The table lists the outward shift of the neighbours and maximum shift of a host atom of 17 carbon vacancies in crystals that contain carbon, calculated with MACE-MPA-0 in MACE.

```
crystal    crystal structure                                                                               defect  mean outward shift of neighbours (Å)  max. shift of a host atom (Å)
Si5PbC6                 P3m1                                            C vacancy (site 4 of 6), cell of 35 atoms                                 -0.01                           0.11
ZrHf3CN3                I4mm                                                          C vacancy, cell of 31 atoms                                  0.04                           0.05
Si4SnC5                  R3m                                            C vacancy (site 4 of 5), cell of 39 atoms                                 -0.09                           0.13
WC                   WC type                  C vacancy, −3% biaxial strain in the (0001) plane, cell of 35 atoms                                  0.00                           0.02
C                       C2/m                                            C vacancy (site 4 of 4), cell of 31 atoms                                  0.14                           0.28
Hf2Ti2CN3               R-3m                                                          C vacancy, cell of 31 atoms                                  0.10                           0.10
Si3GeC2                 Pmm2                                            C vacancy (site 2 of 3), cell of 23 atoms                                 -0.05                           0.21
TaMoC2                 P-6m2                                                          C vacancy, cell of 35 atoms                                  0.02                           0.08
Si3SnC4                P-43m                                                          C vacancy, cell of 31 atoms                                 -0.06                           0.49
Si5SnC6                 P3m1                                            C vacancy (site 1 of 6), cell of 47 atoms                                 -0.05                           0.12
Si2GeC                    P1                                            C vacancy (site 2 of 3), cell of 35 atoms                                  0.05                           0.34
SiC                   P6_3mc                                            C vacancy (site 1 of 2), cell of 71 atoms                                 -0.06                           0.06
Ti3CN2                P2_1/m                                                          C vacancy, cell of 23 atoms                                  0.09                           0.09
NbSi2C3                I-4m2                                  C vacancy (next to 2 Nb and 2 Si), cell of 29 atoms                                 -0.13                           0.24
TiSiC2                    Cm                                           C vacancy (site 6 of 10), cell of 39 atoms                                 -0.04                           0.12
NbWCN                   Pmm2                                                          C vacancy, cell of 31 atoms                                  0.00                           0.05
Al4C3                   R-3m  C vacancy (5-fold site), +1.5% biaxial strain in the (0001) plane, cell of 48 atoms                                  0.07                           0.31
```

Of the crystals listed, the C vacancy in Si3SnC4 has the largest maximum shift of a host atom, 0.49 Å, and the C vacancy in WC has the smallest, 0.02 Å. Sorted by outward shift of the neighbours, the crystals show no systematic order in maximum shift of a host atom.